# Density, volume per atom, Poisson's ratio and lattice parameter b for a set of crystals of space group Immm

This table covers 7 crystals of space group Immm. The density, volume per atom, Poisson's ratio and lattice parameter b shown for each were calculated with SevenNet-l3i5+D3(BJ), with SevenNet 0.13.0 as the code.

```
crystal   density (g/cm³)  volume per atom (Å³)  Poisson's ratio   b (Å)
CaMg4O5               3.5                10.264             0.21  4.3886
Mg3ZnF8               3.6                11.288             0.29  6.6025
Mg4ZnO5               4.3                 9.445             0.24  4.2290
MgZn3F8               4.4                11.761             0.34  6.6783
Mg4CdO5               4.7                10.241             0.26  4.3696
Li9Bi2Sb              4.8                17.370             0.32  6.5297
Mg4HgO5               5.9                10.642             0.31  4.3988
```

Crystals with a larger volume per atom tend to have a higher Poisson's ratio as well, though not in every case. The trend does not hold for CaMg4O5 and Mg4ZnO5. The volume per atom is 10.264 Å³ for CaMg4O5 and 9.445 Å³ for Mg4ZnO5, while the Poisson's ratio is 0.21 for CaMg4O5, which is lower than the 0.24 of Mg4ZnO5. On average, the Poisson's ratio is 0.26 for the 4 crystals that contain oxygen and 0.32 for all others.